Surface energy, band gap and electron affinity calculated for films that contain hafnium

For 8 films that contain hafnium, the surface energy, band gap and electron affinity were obtained from PBEsol calculations carried out in VASP 6.6.1, and the results are compiled below.

| crystal | crystal structure | film | surface energy (J/m²) | band gap (eV) | electron affinity (eV) |
|---|---|---|---|---|---|
| ZrHfO4(100) | Cmmm | 10.2 Å | 1.2 | 2.5 | 4.51 |
| HfGeO4(100) | Cmmm | 9.7 Å | 1.1 | 0.7 | 7.09 |
| HfTiO4(010) | Pc | 4.9 Å | 0.9 | 3.4 | 4.37 |
| ZrHfS4(010) | P2_1/m | 3.8 Å | 0.4 | 1.8 | 4.65 |
| HfSnS3(010) | Pnma | 5.5 Å | 0.7 | 1.6 | 4.24 |
| HfO2(001) | P4_2/mnm | 9.6 Å | 1.9 | 4.0 | 2.07 |
| HfSnO4(010) | Cmmm | 6.8 Å | 1.1 | 2.7 | 4.93 |
| HfTiSe4(010) | Pc | 12.9 Å | 1.0 | 0.5 | 5.20 |

The upper end of the band gap range is occupied by HfO2(001) (4.0 eV) and the lower end by HfTiSe4(010) (0.5 eV). A broad inverse correlation between electron affinity and band gap is observed, with a larger electron affinity mostly going together with a smaller band gap.

This tendency is not followed by HfSnO4(010) and HfSnS3(010). Although the electron affinity of HfSnO4(010) is larger (4.93 eV against 4.24 eV), its band gap of 2.7 eV is larger than the 1.6 eV of HfSnS3(010). A mean band gap of 2.7 eV is found for the 5 crystals that contain oxygen, and of 1.3 eV for the others.